Crystals that contain lead: volume per atom, Debye temperature and elastic constant C12

Listed are 10 crystals that contain lead with their volume per atom, Debye temperature and elastic constant C12, all computed at the SevenNet-l3i5 level in SevenNet 0.13.0.

```
crystal                    volume per atom (Å³)  elastic Debye temperature (K)  C12 (GPa)
KPbCl3 (cubic perovskite)                  37.0                          163.7       7.02
MnAlPb (P4/nmm)                            18.4                          236.5      22.69
Ge2SnPb (R3m)                              31.2                          144.5      39.91
MgBePb2As4 (I-4)                           27.0                          162.1      42.05
Pb2TeS (P4/mmm)                            31.5                          170.0      42.19
SnPb4Se5 (I4/mmm)                          29.7                          181.2      47.46
HfPbO3 (cubic perovskite)                  14.4                          391.0      91.15
Si3Pb3N8 (R3)                              13.2                          323.7     101.00
PbTiO3 (cubic perovskite)                  12.5                          469.0     113.37
Zn2GePbO6 (R3)                             11.5                          423.3     139.00
```

Where the Debye temperature is higher, the volume per atom is mostly smaller. Against this, KPbCl3 has a higher Debye temperature than Ge2SnPb (163.7 K against 144.5 K) but a larger volume per atom (37.0 Å³ against 31.2 Å³). Pb2TeS is also an exception: its Debye temperature is higher than that of MgBePb2As4 (170.0 K against 162.1 K), yet its volume per atom, 31.5 Å³, is larger than the 27.0 Å³ of MgBePb2As4. Of these crystals, PbTiO3 has the highest Debye temperature, at 469.0 K, and Ge2SnPb the lowest Debye temperature, at 144.5 K.